## Crystals that contain indium, calculated band gap, density and volume per atom

For 9 crystals that contain indium, the band gap, density and volume per atom were calculated with LDA using SIESTA. The results are given below. The mean atomic mass is not a calculated result but follows from the formula.

```json
[
  {"crystal": "Sc2GaInN4", "structure": "P2/m", "mean atomic mass (u)": 41, "band gap (eV)": 1.51, "density (g/cm³)": 6.282, "volume per atom (Å³)": 10.920},
  {"crystal": "YIn5N6", "structure": "P-3m1", "mean atomic mass (u)": 62, "band gap (eV)": 0.56, "density (g/cm³)": 8.152, "volume per atom (Å³)": 12.682},
  {"crystal": "GaInN2", "structure": "Pmn2_1", "mean atomic mass (u)": 53, "band gap (eV)": 0.60, "density (g/cm³)": 6.740, "volume per atom (Å³)": 13.092},
  {"crystal": "InIrBi", "structure": "half-Heusler", "mean atomic mass (u)": 172, "band gap (eV)": 0.00, "density (g/cm³)": 12.645, "volume per atom (Å³)": 22.588},
  {"crystal": "GaInSb2", "structure": "P4/mmm", "mean atomic mass (u)": 107, "band gap (eV)": 0.00, "density (g/cm³)": 7.033, "volume per atom (Å³)": 25.267},
  {"crystal": "MgIn2Se4", "structure": "spinel", "mean atomic mass (u)": 81, "band gap (eV)": 0.80, "density (g/cm³)": 5.309, "volume per atom (Å³)": 25.459},
  {"crystal": "GaIn4B3Sb8", "structure": "P3m1", "mean atomic mass (u)": 96, "band gap (eV)": 0.00, "density (g/cm³)": 6.002, "volume per atom (Å³)": 26.550},
  {"crystal": "AlGa2In5Te3Se5", "structure": "Pm", "mean atomic mass (u)": 95, "band gap (eV)": 0.20, "density (g/cm³)": 5.443, "volume per atom (Å³)": 28.945},
  {"crystal": "InSb3Te6", "structure": "Cm", "mean atomic mass (u)": 125, "band gap (eV)": 0.00, "density (g/cm³)": 6.709, "volume per atom (Å³)": 30.834}
]
```

Across the table, the band gap generally falls as the mean atomic mass rises. The tendency does not hold for MgIn2Se4 and YIn5N6. The mean atomic mass of MgIn2Se4 is higher, 81 u against 62 u, but its band gap, 0.80 eV, is larger than that of YIn5N6, 0.56 eV. Crystals that contain nitrogen, 3 in number, average a band gap of 0.89 eV. The rest average 0.17 eV.